Using SIESTA and PBEsol+D3, we obtained the elastic constant C44, elastic constant C33, longitudinal speed of sound and minimum direct gap of 8 crystals that contain cadmium, listed in the table that follows.

```
crystal            C44 (GPa)  C33 (GPa)  longitudinal speed of sound (km/s)  minimum direct gap (eV)
CdHgSeS (P3m1)          11.7       89.6                               3.622                    0.189
ZnCdTe2 (R3m)           15.7       85.4                               3.567                    0.903
CdZnS2 (R3m)            20.9      131.4                               4.829                    1.525
Li2CdSnS4 (I-42m)       20.8       46.2                               4.310                    1.891
MgCdSe2 (R3m)           11.6       76.5                               3.965                    1.443
MgCdS2 (R3m)            13.9       91.7                               4.871                    2.027
MgCd3Se2S2 (P3m1)       10.4       93.5                               4.108                    1.075
MgCdTe2 (R3m)            9.8       61.5                               3.423                    1.482
```

At the top end of the minimum direct gap values sits MgCdS2 with 2.027 eV. At the bottom end is CdHgSeS with 0.189 eV. Crystals with a larger minimum direct gap tend to have a higher longitudinal speed of sound as well, though not necessarily without exceptions. The trend does not hold for MgCdTe2 and CdHgSeS. Although the minimum direct gap of MgCdTe2 is larger (1.482 eV versus 0.189 eV), its longitudinal speed of sound (3.423 km/s) is lower than that of CdHgSeS (3.622 km/s). Down the group, the minimum direct gap shows no steady trend: MgCdS2 2.027 eV, MgCdSe2 1.443 eV, MgCdTe2 1.482 eV.

It should be kept in mind that calculations like these do not show whether each of these crystals can be made, and some have so far existed only on paper.